The table below gives the formation energy and effective hole mass for 12 crystals of space group Imm2. All values were obtained from PBEsol calculations carried out in VASP 6.6.1.

```
crystal      formation energy (eV/atom)  hole mass (mₑ)
YAl3InN5                        -0.9983           0.467
Li2GeSe3                        -0.7460           0.899
Al2Ga2InAs5                     -0.3253           0.126
Zn3Se2S                         -0.7098           0.259
Sc2Al2GaAs5                     -0.5259           0.399
Zn5Te2Se3                       -0.5436           0.376
MgZn2SeS2                       -0.9352           0.419
SiGe                             0.0093           0.149
Si3Ge7                           0.0095           0.098
CsKAgBiI5Br                     -1.0212           0.307
LaSc3O6                         -3.5461           1.058
AlIn2AsP2                       -0.3044           0.173
```

Values of the effective hole mass span the interval between 0.098 mₑ, found for Si3Ge7, and 1.058 mₑ, found for LaSc3O6. A higher formation energy is, for most of the crystals, accompanied by a smaller effective hole mass. Comparing Li2GeSe3 and CsKAgBiI5Br shows a deviation from this behaviour, since Li2GeSe3 combines a higher formation energy (-0.7460 eV/atom against -1.0212 eV/atom) with an effective hole mass that is larger (0.899 mₑ against 0.307 mₑ).